The table gives the elastic constant C44, bulk modulus and minimum direct gap calculated for 8 crystals of space group P-3m1. The calculations were performed with the unnamed plane-wave code at the PBE+D3(BJ) level. No calculation is involved in the mean atomic mass, which is fixed by the formula of each compound.

```
crystal   C44 (GPa)  bulk modulus (GPa)  minimum direct gap (eV)  mean atomic mass (u)
ZrSnS4           11                  37                    1.529                    56
TiSnS4           12                  40                    0.548                    49
GaInSe2           9                  28                    0.419                    86
HfSnSe4          10                  35                    0.953                   102
HfSnS4           11                  37                    1.618                    71
W2Se3S           23                  59                    0.956                   106
ZrHf2Se6         14                  36                    1.007                   102
Ga2SeS           10                  33                    1.207                    63
```

In most cases, the bulk modulus is higher where the elastic constant C44 is higher. An exception is found for ZrHf2Se6 and ZrSnS4. The elastic constant C44 of ZrHf2Se6 is higher (14 GPa against 11 GPa), yet its bulk modulus is lower (36 GPa against 37 GPa). The highest elastic constant C44 in the table is found for W2Se3S (23 GPa), and the lowest for GaInSe2 (9 GPa).